Calculated maximum shift of a host atom, outward shift of the neighbours and defect formation energy for point defects in crystals that contain tellurium

SevenNet-0 calculations in SevenNet gave the maximum shift of a host atom, outward shift of the neighbours and defect formation energy listed here for 13 point defects in crystals that contain tellurium.

```
crystal	crystal structure	defect	max. shift of a host atom (Å)	mean outward shift of neighbours (Å)	defect formation energy (eV)
Mg4Te3Se	P3m1	Mg vacancy (site 3 of 4), −1% biaxial strain in the (0001) plane, cell of 31 atoms	0.13	-0.026	3.1
LaYTe6	–	Te vacancy (next to 2 La and 4 Te), sheet, cell of 31 atoms	0.05	0.014	0.5
PbTe	rock salt	Pb-on-Te antisite, cell of 32 atoms	0.01	0.005	2.2
ScSbTe2Se	–	Se-on-Sb antisite, sheet, cell of 35 atoms	0.30	0.300	0.9
Mg2ZnCdTe4	Cm	Cd-on-Zn antisite, cell of 32 atoms	0.16	0.151	0.0
CdHg2Te2Se	P3m1	Te-on-Se antisite, cell of 24 atoms	0.13	0.109	0.2
ZnTe	wurtzite	Zn-on-Te antisite, cell of 36 atoms	0.04	-0.029	3.0
ZnCd4Te4Se	I-4m2	Te-on-Cd antisite (next to 2 Se and 2 Te), cell of 30 atoms	0.31	0.106	1.5
Y4Te4SeS	Imm2	Y vacancy (next to 1 S and 2 Se), cell of 29 atoms	1.98	0.246	3.9
KLiTe	P4/nmm	Te vacancy, −1% biaxial strain in the (001) plane, cell of 23 atoms	0.36	0.337	2.2
Te	Pm-3m	Te vacancy, cell of 31 atoms	0.05	0.029	0.2
Mg2HgTe2Se	I-4m2	Mg vacancy, +2.4% biaxial strain in the (001) plane, cell of 29 atoms	0.28	-0.068	2.7
ZrHf2Te2S4	–	Te-on-Hf antisite, sheet, cell of 36 atoms	0.23	0.165	4.4
```

A tendency showed between maximum shift of a host atom and outward shift of the neighbours: the two mostly rose together. Against this tendency, the Mg vacancy in Mg2HgTe2Se had a larger maximum shift of a host atom than the Te vacancy in Te (0.28 Å and 0.05 Å) but a smaller outward shift of the neighbours (-0.068 Å and 0.029 Å). At the top of the range in outward shift of the neighbours stood the Te vacancy in KLiTe with 0.337 Å, and at the bottom the Mg vacancy in Mg2HgTe2Se with -0.068 Å.